Films with (11-20) faces: computed band gap, surface energy and mean nearest-neighbour distance

Listed are 10 films with (11-20) faces with their band gap, surface energy and mean nearest-neighbour distance, all calculated with LDA as implemented in the unnamed plane-wave code.

| crystal | crystal structure | film | band gap (eV) | surface energy (J/m²) | mean nearest-neighbour distance (Å) |
|---|---|---|---|---|---|
| MoSiC2(11-20) | P6_3mc | 4.6 Å | 0.0 | 2.138 | 1.85 |
| SiGe2C(11-20) | R3m | 3.5 Å | 0.7 | 0.775 | 1.94 |
| TaNbC2(11-20) | P-6m2 | 6.0 Å | 0.0 | 2.930 | 2.09 |
| In2SiS(11-20) | R3m | 4.3 Å | 1.3 | 0.457 | 2.50 |
| TaPbS2(11-20) | P6_3/mmc | 4.9 Å | 0.0 | 1.302 | 2.49 |
| Ga2AsP(11-20) | R3m | 7.8 Å | 1.0 | 0.868 | 2.34 |
| MgSiO3(11-20) | R-3 | 9.4 Å | 3.7 | 1.774 | 1.77 |
| AlGaBiAs(11-20) | R3m | 6.3 Å | 0.0 | 0.573 | 2.51 |
| BN(11-20) | wurtzite | 5.1 Å | 3.8 | 2.750 | 1.45 |
| Al2InBSb4(11-20) | R3m | 10.5 Å | 0.3 | 0.465 | 2.50 |

In general, the mean nearest-neighbour distance is smaller where the surface energy is higher. TaNbC2(11-20) and MgSiO3(11-20) go against this tendency: TaNbC2(11-20) has the higher surface energy (2.930 J/m² against 1.774 J/m²), yet its mean nearest-neighbour distance is larger (2.09 Å against 1.77 Å). Among these crystals, the largest mean nearest-neighbour distance belongs to AlGaBiAs(11-20) and the smallest mean nearest-neighbour distance to BN(11-20).